### Films that contain rhodium: surface energy and work function

This table holds calculated surface energy and work function for 12 films that contain rhodium. The method is PBEsol, the program Quantum ESPRESSO.

```
crystal           crystal structure    film  surface energy (J/m²)  work function (eV)
RhF3(11-20)                    R-3c   7.3 Å                  1.225                6.90
Al3CoRhRu(010)                 Amm2  10.3 Å                  2.491                4.84
Ga2RhRu(110)                Heusler   8.5 Å                  1.938                4.84
CdRh2Sn(110)                Heusler   4.5 Å                  1.312                4.62
RhGe(001)                      Pnma   9.7 Å                  1.839                4.61
Al3Rh(111)               Cu3Au type   8.9 Å                  0.842                4.44
Al5CoNi2Rh2(100)               C2/m  17.6 Å                  2.049                4.41
Rh2Sn(100)                     Pnma   5.5 Å                  1.578                4.35
MgRh(110)                 CsCl type  13.1 Å                  1.723                4.31
Co4Rh(110)                     I4/m   4.0 Å                  2.976                4.30
NaRhO2(11-20)                  R-3m   4.7 Å                  1.849                3.64
Li4RhH4(001)                   I4/m   6.1 Å                  0.727                3.20
```

At 2.976 J/m², the surface energy of Co4Rh(110) is the highest in the table. At 0.727 J/m², that of Li4RhH4(001) is the lowest. In this table, surface energy and work function show no clear relation. For the 3 crystals that contain cobalt, the mean surface energy is 2.505 J/m². For the rest it is 1.448 J/m².